For 13 crystals that contain titanium, the volume per atom, density and band gap given below were calculated at the revPBE level using Quantum ESPRESSO 7.5.

| crystal | structure | volume per atom (Å³) | density (g/cm³) | band gap (eV) |
|---|---|---|---|---|
| TiSiO4 | I-4 | 21.1 | 1.836 | 3.985 |
| TiO2 | P3_221 | 20.3 | 2.174 | 3.354 |
| SrTiO3 | cubic perovskite | 12.4 | 4.901 | 1.832 |
| TiAlMoC | P-3m1 | 13.8 | 5.516 | 0.000 |
| BaTiO3 | R3m | 13.9 | 5.572 | 2.807 |
| Ba2TiPbO6 | Amm2 | 15.6 | 6.674 | 0.519 |
| PbTiO3 | P4mm | 14.7 | 6.839 | 2.094 |
| Ba2HfTiO6 | Fm-3m | 14.1 | 7.011 | 2.394 |
| TiCoSb | half-Heusler | 17.4 | 7.289 | 1.050 |
| TiNbCu2 | Pmmm | 14.9 | 7.455 | 0.000 |
| TiRh | R-3m | 15.7 | 7.985 | 0.000 |
| TiRh | CsCl type | 15.3 | 8.199 | 0.000 |
| TiTaCu2 | Pmmm | 14.9 | 9.899 | 0.000 |

Crystals with a larger band gap tend to have a lower density. Ba2HfTiO6 and TiAlMoC run against this tendency. The band gap of Ba2HfTiO6 is larger (2.394 eV against 0.000 eV), yet its density is higher (7.011 g/cm³ against 5.516 g/cm³). For the 7 crystals that contain oxygen, the band gap averages 2.426 eV. The remaining crystals average 0.175 eV.

A slight overestimate of volume is typical of revPBE, and the densities are accordingly somewhat lower than measured.